For this screening we calculated the densities of states near the Fermi level of 9 crystals that contain carbon using PBE+SOC as implemented in GPAW, and the results are collected in the table. The geometries used here come from an earlier relaxation with PBE. One column, the mean atomic mass, is simply worked out from the formula rather than calculated.

```
crystal	structure	DOS within 0.2 eV of the Fermi level (states/eV per atom)	mean atomic mass (u)
TaWCN	Pmm2	0.095	97.7
HfWC2	R-3m	0.289	96.6
HfTaC2	R-3m	0.293	95.9
HfC	rock salt	0.134	95.3
Sn5C3	P-43m	0.228	78.7
MoC	WC type	0.221	54.0
TiNbC	P3m1	1.017	50.9
LaNi2B2C	I4/mmm	0.386	48.3
TaSi3C4	P3m1	0.339	39.2
```

- TiNbC stands out with the highest density of states near the Fermi level in the table (1.017 states/eV per atom), and TaWCN has the lowest density of states near the Fermi level (0.095 states/eV per atom).
- The density of states near the Fermi level and the mean atomic mass pull in opposite directions. A higher density of states near the Fermi level usually means a lower mean atomic mass.
- Not every crystal fits, though. HfTaC2 has a density of states near the Fermi level of 0.293 states/eV per atom against 0.221 states/eV per atom for MoC, but its mean atomic mass, at 95.9 u, is higher than the 54.0 u of MoC.